Silicon-doped crystals that contain phosphorus: distance to the site's neighbours, change in volume per atom and maximum gap near the Fermi level

Here 12 silicon-doped crystals that contain phosphorus appear with their distance to the site's neighbours, change in volume per atom and maximum gap near the Fermi level, each computed with PBEsol using Quantum ESPRESSO.

```
crystal     crystal structure                                                                defect  mean distance to neighbours (Å)  change in volume (%)  max. gap near the Fermi level (eV)
Al5InAs4P2               Pmm2                                            Si-doped, cell of 24 atoms                             2.44                   1.1                               0.868
BaZrP2O8                P-3m1                                            Si-doped, cell of 36 atoms                             1.63                   0.5                               3.956
Al2BAsP2                I-4m2                                            Si-doped, cell of 30 atoms                             2.36                   2.4                               0.497
GaBP2                    P3m1                                            Si-doped, cell of 36 atoms                             2.22                  -0.8                               0.399
GaBAsP                    R3m  Si-doped, −1.2% biaxial strain in the (0001) plane, cell of 28 atoms                             2.27                   0.1                               0.456
AlGa2AsP2                P3m1                                            Si-doped, cell of 24 atoms                             2.35                  -0.5                               1.115
AlIn3As2P2               Pmm2                                            Si-doped, cell of 32 atoms                             2.54                   0.4                               0.450
GaInAsP                  Pmm2                                            Si-doped, cell of 32 atoms                             2.47                   0.4                               0.277
AlGaInP3                 Imm2                                            Si-doped, cell of 30 atoms                             2.48                   0.5                               1.187
AlGaAsP                   R3m                                            Si-doped, cell of 28 atoms                             2.35                  -0.8                               1.194
AlBPN                     R3m                                            Si-doped, cell of 28 atoms                             1.95                   5.3                               0.809
SrZn2P2                 P-3m1                                            Si-doped, cell of 30 atoms                             2.44                   0.5                               0.497
```

We split the table: the 6 crystals that contain gallium average -0.2 % in change in volume per atom, the others 1.7 %. Knowing the maximum gap near the Fermi level tells us little about the change in volume per atom here.